## Density of states near the Fermi level and formation energy for a set of crystals that contain lead

For this exercise I calculated the density of states near the Fermi level and formation energy of 11 crystals that contain lead with PBEsol, running GPAW, and collected the results in the table below. The formula alone fixes the mean atomic mass, so this column does not depend on the calculations.

```json
[
  {"crystal": "Li6ScPb", "structure": "R-3m", "DOS within 0.2 eV of the Fermi level (states/eV per atom)": 0.78, "formation energy (eV/atom)": -0.027, "mean atomic mass (u)": 36.72},
  {"crystal": "SrAl2PbO6", "structure": "P4/mmm", "DOS within 0.2 eV of the Fermi level (states/eV per atom)": 0.55, "formation energy (eV/atom)": -2.258, "mean atomic mass (u)": 44.48},
  {"crystal": "SrMn2PbO6", "structure": "Fm-3m", "DOS within 0.2 eV of the Fermi level (states/eV per atom)": 0.21, "formation energy (eV/atom)": -1.846, "mean atomic mass (u)": 50.07},
  {"crystal": "V2SnPbO6", "structure": "Fm-3m", "DOS within 0.2 eV of the Fermi level (states/eV per atom)": 0.35, "formation energy (eV/atom)": -1.877, "mean atomic mass (u)": 52.38},
  {"crystal": "SrTi2PbS6", "structure": "P4/mmm", "DOS within 0.2 eV of the Fermi level (states/eV per atom)": 0.29, "formation energy (eV/atom)": -1.209, "mean atomic mass (u)": 58.29},
  {"crystal": "Co2PtPbO4", "structure": "P2/m", "DOS within 0.2 eV of the Fermi level (states/eV per atom)": 0.27, "formation energy (eV/atom)": -0.883, "mean atomic mass (u)": 73.02},
  {"crystal": "CdPbP2", "structure": "P-4m2", "DOS within 0.2 eV of the Fermi level (states/eV per atom)": 0.10, "formation energy (eV/atom)": 0.107, "mean atomic mass (u)": 95.39},
  {"crystal": "ZnBePb2As4", "structure": "I-42m", "DOS within 0.2 eV of the Fermi level (states/eV per atom)": 0.08, "formation energy (eV/atom)": 0.007, "mean atomic mass (u)": 98.56},
  {"crystal": "CdSnPbTe3", "structure": "P3m1", "DOS within 0.2 eV of the Fermi level (states/eV per atom)": 0.11, "formation energy (eV/atom)": -0.295, "mean atomic mass (u)": 136.85},
  {"crystal": "InPb", "structure": "C2/m", "DOS within 0.2 eV of the Fermi level (states/eV per atom)": 0.45, "formation energy (eV/atom)": 0.004, "mean atomic mass (u)": 161.01},
  {"crystal": "CuPbBi2", "structure": "P4/mmm", "DOS within 0.2 eV of the Fermi level (states/eV per atom)": 0.48, "formation energy (eV/atom)": 0.144, "mean atomic mass (u)": 172.18}
]
```

As a rule, where the mean atomic mass is higher, the formation energy is higher too. Compare V2SnPbO6 with Li6ScPb: with mean atomic mass values of 52.38 u and 36.72 u, the mean atomic mass of V2SnPbO6 is higher. Its formation energy, however, is lower, at -1.877 eV/atom against -0.027 eV/atom. Of all entries, CuPbBi2 has the highest formation energy, at 0.144 eV/atom, and SrAl2PbO6 the lowest, at -2.258 eV/atom.